## The median optical transition energy, effective electron mass, onset of strong absorption and extinction coefficient at 193 nm of crystals that contain silver

This section records the median optical transition energy, effective electron mass, onset of strong absorption and extinction coefficient at 193 nm calculated for 6 crystals that contain silver. All values came from PBEsol calculations carried out in VASP.

\begin{tabular}{lrrrrr}
\hline
crystal & structure & median optical transition energy (eV) & electron mass (mₑ) & onset of absorption above 10 per μm (eV) & extinction coefficient at 193 nm \\
\hline
ScAgO2 & R-3m & 5.3 & 0.6 & 2.79 & 1.17 \\
Sc2AlAg3O6 & C2/m & 5.0 & 0.6 & 2.74 & 0.95 \\
Zr2Zn2CuAg3Se8 & C2 & 3.5 & 0.7 & 1.86 & 1.58 \\
AlGa2Ag3S6 & P31c & 4.5 & 0.3 & 2.06 & 2.18 \\
Mg2GaAgS4 & I-42m & 6.2 & 0.2 & 3.13 & 1.63 \\
Sc2CuAgS4 & P222\_1 & 3.9 & 0.9 & 2.05 & 1.36 \\
\hline
\end{tabular}

The median optical transition energy and the effective electron mass generally moved in opposite directions: a higher median optical transition energy mostly went with a smaller effective electron mass. Compared with AlGa2Ag3S6, ScAgO2 had a higher median optical transition energy, 5.3 eV against 4.5 eV, and yet a larger effective electron mass, 0.6 mₑ against 0.3 mₑ, contrary to the tendency.

Splitting the table gave a mean effective electron mass of 0.7 mₑ for the 3 crystals that contain scandium and of 0.4 mₑ for the others. The effective electron mass ranged from 0.2 mₑ for Mg2GaAgS4 to 0.9 mₑ for Sc2CuAgS4.